Computed formation energy, maximum zone-centre phonon frequency without LO shift and Debye temperature of crystals of three elements

Below are calculated formation energy, maximum zone-centre phonon frequency without LO shift and Debye temperature for 11 crystals of three elements. The calculations used PET-MAD-S 1.6+D3(BJ) and ran in UPET.

| crystal | formation energy (eV/atom) | max. phonon at Γ, no LO shift (cm⁻¹) | elastic Debye temperature (K) |
|---|---|---|---|
| LiAsH6 (R-3) | 0.3101 | 1894.52 | 381.70 |
| Ga7InSb8 (P3m1) | −0.1920 | 228.30 | 243.28 |
| In5SbAs4 (I-4m2) | −0.3240 | 226.11 | 219.78 |
| Ga4InAs5 (I-4) | −0.4193 | 258.58 | 302.99 |
| ZnMoN2 (P6_3/mmc) | −0.5138 | 751.92 | 638.43 |
| Ba3CaH8 (Pm-3m) | −0.6187 | 1038.82 | 345.87 |
| BaSrBi (Imm2) | −0.9917 | 115.23 | 169.57 |
| KNaSe (P4/nmm) | −1.2925 | 203.49 | 219.71 |
| Al5GaN6 (P31m) | −1.5316 | 734.32 | 862.67 |
| Li5Br2Cl3 (R-3m) | −2.0461 | 393.87 | 359.89 |
| NaYF4 (R-3m) | −4.0001 | 461.87 | 438.53 |

The Debye temperature ranges from 169.57 K for BaSrBi up to 862.67 K for Al5GaN6. Crystals with a higher maximum zone-centre phonon frequency without LO shift mostly have a higher Debye temperature as well. The rule is not strict, though.

Not every crystal fits. LiAsH6 has a higher maximum zone-centre phonon frequency without LO shift than Al5GaN6, 1894.52 cm⁻¹ against 734.32 cm⁻¹. Yet its Debye temperature is lower, 381.70 K against 862.67 K. Likewise, compare Ba3CaH8 with NaYF4. The maximum zone-centre phonon frequency without LO shift is 1038.82 cm⁻¹ for Ba3CaH8 and 461.87 cm⁻¹ for NaYF4. The Debye temperature is 345.87 K for Ba3CaH8 and 438.53 K for NaYF4. Here the crystal with the higher maximum zone-centre phonon frequency without LO shift has the Debye temperature that is lower.